## A table of Fermi velocity and bulk modulus for elemental crystals

Here we collect the Fermi velocity and bulk modulus of 14 elemental crystals. Every value was calculated with PBEsol, using Quantum ESPRESSO.

| crystal | mean Fermi velocity (×10⁵ m/s) | bulk modulus (GPa) |
|---|---|---|
| Pd (R-3m) | 2.3 | 204.4 |
| Sr (hcp) | 2.5 | 12.0 |
| La (hcp) | 3.6 | 27.5 |
| Rh (R-3m) | 4.1 | 295.8 |
| V (bcc) | 4.1 | 197.2 |
| Mn (fcc) | 4.2 | 309.6 |
| Cs (bcc) | 5.3 | 2.1 |
| Li (fcc) | 8.0 | 13.7 |
| Os (hcp) | 8.0 | 434.6 |
| Na (hcp) | 10.6 | 7.8 |
| Sn (Pm-3m) | 13.5 | 54.7 |
| Au (bcc) | 14.1 | 176.1 |
| S (Pm-3m) | 15.0 | 97.8 |
| Se (Pm-3m) | 16.3 | 81.5 |

The Fermi velocity ranges from 2.3 ×10⁵ m/s for Pd up to 16.3 ×10⁵ m/s for Se. Sorting by bulk modulus leaves the Fermi velocity scattered without a clear pattern.